For 7 point defects in crystals that contain tin, the change in volume per atom and distance to the site's neighbours were calculated with optB86b-vdW, using VASP, and the results are collected in the following table.

```
crystal     crystal structure                                                             defect  change in volume (%)  mean distance to neighbours (Å)
GeSn                 wurtzite                                                              25% P                 -1.33                             2.62
ScSn2                I4_1/amd                                                             25% Hf                 -0.66                             3.23
SiSn              zinc blende                                         As-doped, cell of 32 atoms                 -0.55                             2.51
ZrNiSn                  I-4m2  Al-doped, −1% biaxial strain in the (001) plane, cell of 24 atoms                 -0.21                             2.58
CuAg5Sn2                   Pm                    20% Au, +0.8% biaxial strain in the (001) plane                  0.14                             2.95
Si3Ge5Sn3C               P3m1                                                           6.67% Al                  0.26                             2.50
Sn                    diamond                                         Te-doped, cell of 32 atoms                  1.70                             3.01
```

If the crystals are sorted by distance to the site's neighbours, the values of change in volume per atom show no recognisable trend. The largest change in volume per atom in the table is found for Te-doped Sn, at 1.70 %, and the smallest change in volume per atom for GeSn with 25% P, at -1.33 %.